Crystals of three elements: formation energy, minimum optical phonon frequency and maximum zone-centre phonon frequency without LO shift

The table gives calculated formation energy, minimum optical phonon frequency and maximum zone-centre phonon frequency without LO shift for 16 crystals of three elements. The calculations were done in MACE at the MACE-MPA-0 level.

\begin{tabular}{lrrr}
\hline
crystal & formation energy (eV/atom) & min. optical phonon at Γ (cm⁻¹) & max. phonon at Γ, no LO shift (cm⁻¹) \\
\hline
FeBC (P-6m2) & 0.2294 & -146 & 780.20 \\
GeSn2N4 (P2\_1/m) & 0.1396 & 60 & 747.06 \\
ScGe4Sn3 (Pm-3m) & 0.0387 & -59 & 174.85 \\
Al3CuAg (P3m1) & -0.0541 & 77 & 310.00 \\
Fe3Ni8Rh (C2/m) & -0.0751 & 115 & 280.87 \\
LiSnP (P4/nmm) & -0.0885 & 49 & 329.41 \\
Nb5SiC6 (P31m) & -0.2127 & 125 & 537.68 \\
Pt3P2Se2 (I2\_13) & -0.2897 & 46 & 415.29 \\
Al2TeSe (Fmmm) & -0.2931 & -119 & 365.55 \\
Al3As2P (Cmc2\_1) & -0.5335 & 89 & 383.55 \\
Hf3MoSi4 (Pm) & -0.6521 & 85 & 366.64 \\
Pt7IrSi8 (Pm) & -0.6999 & 30 & 384.46 \\
GdAgS2 (R3m) & -1.1111 & 33 & 275.92 \\
Zr4Cr3N7 (C2/m) & -1.1308 & 107 & 513.21 \\
MgAs2O5 (Cmcm) & -1.5790 & -164 & 678.25 \\
CaLi6Cl8 (Fm-3m) & -2.0057 & 79 & 368.92 \\
\hline
\end{tabular}

In this table we could not see any clear relation between the minimum optical phonon frequency and the formation energy. FeBC comes out with the highest formation energy in the table, 0.2294 eV/atom, while CaLi6Cl8 has the lowest, -2.0057 eV/atom.

Negative entries in this phonon table are imaginary frequencies written with a minus sign. They show that the structure isn't stable as it is.